### Point defects in crystals that contain aluminium compared by distance to the site's neighbours, change in volume per atom and maximum gap near the Fermi level

Calculations with LDA in Quantum ESPRESSO 7.5 give the distance to the site's neighbours, change in volume per atom and maximum gap near the Fermi level of 7 point defects in crystals that contain aluminium, collected in the table below.

| crystal | crystal structure | defect | mean distance to neighbours (Å) | change in volume (%) | max. gap near the Fermi level (eV) |
|---|---|---|---|---|---|
| Sc2AlN3 | Cmcm | Ga-doped, cell of 24 atoms | 2.18 | 0.782 | 0.3 |
| Sc2AlInN4 | P2/m | Sr-doped, −0.5% biaxial strain in the (001) plane, cell of 32 atoms | 2.31 | 1.649 | 0.9 |
| AlCuSe2 | I-42d | Be-doped, cell of 32 atoms | 2.22 | −2.036 | 1.1 |
| ScAlInN3 | P3m1 | S-doped, cell of 24 atoms | 2.34 | 4.877 | 1.5 |
| GaAl3N4 | P3m1 | S-doped, cell of 32 atoms | 2.24 | 4.351 | 2.6 |
| Al2GaN3 | P3m1 | 25% Sc | 2.02 | 5.421 | 2.7 |
| AlN | wurtzite | As-doped, cell of 36 atoms | 2.24 | 4.755 | 2.8 |

As a rule, change in volume per atom and maximum gap near the Fermi level rise together in this table. The tendency has exceptions, among them Ga-doped Sc2AlN3 and Be-doped AlCuSe2. Although the change in volume per atom of Ga-doped Sc2AlN3 is larger, at 0.782 % against −2.036 %, its maximum gap near the Fermi level is smaller: 0.3 eV against 1.1 eV. Among the 3 crystals that contain scandium, the mean maximum gap near the Fermi level is 0.9 eV. For all the others it is 2.3 eV.